### Crystals of three elements: density of states near the Fermi level, density and mean nearest-neighbour distance

Calculated here with PBEsol in Quantum ESPRESSO 7.5: density of states near the Fermi level, density and mean nearest-neighbour distance of 13 crystals of three elements, one row per crystal. For reference, the mean atomic mass is read off the formula rather than calculated.

| crystal | mean atomic mass (u) | DOS within 0.2 eV of the Fermi level (states/eV per atom) | density (g/cm³) | mean nearest-neighbour distance (Å) |
|---|---|---|---|---|
| Li6BiN (P-6m2) | 33.08 | 0.053 | 3.666 | 2.25 |
| TiAlFe2 (Heusler) | 46.63 | 0.879 | 6.490 | 2.49 |
| CrAlMo (I4mm) | 58.31 | 0.885 | 7.042 | 2.54 |
| NiAu2Sn (Heusler) | 142.84 | 0.589 | 14.407 | 2.78 |
| Zr2CN (P4/nmm) | 52.12 | 0.220 | 7.043 | 2.28 |
| Hg2AsCl (R3m) | 127.89 | 0.166 | 7.117 | 2.62 |
| TaNbRu2 (P2/m) | 119.00 | 0.549 | 12.774 | 2.61 |
| Al3InP4 (Pm-3m) | 39.96 | 0.447 | 3.861 | 2.58 |
| ZrTaSi2 (Pmc2_1) | 82.09 | 0.420 | 8.507 | 2.53 |
| MgAuF3 (cubic perovskite) | 55.65 | 0.710 | 7.628 | 2.13 |
| GaBiN2 (R-3m) | 76.68 | 0.079 | 9.867 | 2.28 |
| BaInP (P6_3/mmc) | 94.37 | 0.480 | 5.482 | 2.95 |
| MgFeO2 (P4/mmm) | 28.04 | 0.436 | 4.748 | 1.98 |

Of all entries, BaInP comes out with the largest mean nearest-neighbour distance (2.95 Å) and MgFeO2 with the smallest mean nearest-neighbour distance (1.98 Å). Crystals with a higher mean atomic mass tend to have a larger mean nearest-neighbour distance as well, though not in every case. Compared with Al3InP4, GaBiN2 has a higher mean atomic mass, 76.68 u against 39.96 u, and nevertheless a smaller mean nearest-neighbour distance, 2.28 Å against 2.58 Å.